Volume per atom and density for crystals that contain zirconium

I computed volume per atom and density for 17 crystals that contain zirconium with PBEsol, using GPAW. The results are in the table. The mean atomic mass column comes straight from the formula.

```
crystal	volume per atom (Å³)	mean atomic mass (u)	density (g/cm³)
CeZr (R-3m)	23.9	115.67	8.032
ZrPtSi (P4_2/mmc)	19.1	104.80	9.124
Zr10AlIn6Sn (P-31m)	21.3	97.05	7.552
ZrCo4Mo (F-43m)	12.4	70.48	9.429
ZrRuPb2O6 (Fm-3m)	13.0	70.27	8.978
Zr2SeS3 (Imm2)	23.2	59.60	4.265
Zr2Si3Ge (Amm2)	16.7	56.56	5.636
ZrHf2NbO8 (Amm2)	10.8	55.76	8.585
ZrO (rock salt)	11.6	53.61	7.672
Zr4Si7Ge (Cm)	16.5	52.84	5.323
BaSrZrGeO6 (F-43m)	12.8	48.48	6.311
ZrNF (half-Heusler)	11.3	41.41	6.101
ZrTi2MoC4 (C2/m)	10.6	41.37	6.485
KLaZrTiO6 (I-4)	12.7	41.31	5.415
ZrNbGe2O8 (P-4m2)	10.5	38.12	6.053
ZrTiNb2O8 (Pmm2)	10.3	37.74	6.065
Zr3Si3N8 (R3)	11.6	33.57	4.788
```

Crystals with a larger volume per atom mostly have a higher mean atomic mass too. Compare KLaZrTiO6 and ZrHf2NbO8. The volume per atom of KLaZrTiO6 is larger (12.7 Å³ against 10.8 Å³), but its mean atomic mass, 41.31 u, is lower than that of ZrHf2NbO8, 55.76 u. 7 crystals contain oxygen. Their volume per atom averages 11.7 Å³, against 16.7 Å³ for the remaining ones. Of all entries, CeZr has the largest volume per atom (23.9 Å³) and ZrTiNb2O8 the smallest (10.3 Å³).